## Crystals that contain molybdenum: mean nearest-neighbour distance, Debye temperature and maximum zone-centre phonon frequency without LO shift

For 9 crystals that contain molybdenum, the table gives the mean nearest-neighbour distance, Debye temperature and maximum zone-centre phonon frequency without LO shift obtained from PET-OMat-S calculations in UPET.

```
crystal     structure  mean nearest-neighbour distance (Å)  elastic Debye temperature (K)  max. phonon at Γ, no LO shift (cm⁻¹)
NbWMo2        Heusler                               2.7725                          385.6                                 243.1
PtIrWMo          Pmm2                               2.7467                          388.8                                 201.5
WMoSi2C4         P3m1                               1.9321                          476.9                                 786.6
Ti3MoCN          Imm2                               2.0443                          496.0                                 684.2
ZrNbMoC2          R3m                               2.2039                          521.2                                 607.3
TaWMo2Si8        Cmm2                               2.6267                          604.6                                 408.3
TiVMoC2           R3m                               2.0927                          630.2                                 671.2
VMo3N4          P-3m1                               2.1430                          780.0                                 600.1
Li12CrMoN8      P-4m2                               1.9440                          780.1                                 881.6
```

The mean nearest-neighbour distance and the maximum zone-centre phonon frequency without LO shift tend to move in opposite directions: crystals with a larger mean nearest-neighbour distance mostly show a lower maximum zone-centre phonon frequency without LO shift. With a mean nearest-neighbour distance of 2.7725 Å, NbWMo2 exceeds PtIrWMo (2.7467 Å) in this respect, yet the maximum zone-centre phonon frequency without LO shift of NbWMo2, 243.1 cm⁻¹, is higher than that of PtIrWMo, 201.5 cm⁻¹. Averaged over the 4 crystals that contain tungsten, the maximum zone-centre phonon frequency without LO shift comes to 409.9 cm⁻¹. For the others the mean is 688.9 cm⁻¹. The highest maximum zone-centre phonon frequency without LO shift in the table belongs to Li12CrMoN8 (881.6 cm⁻¹), the lowest to PtIrWMo (201.5 cm⁻¹).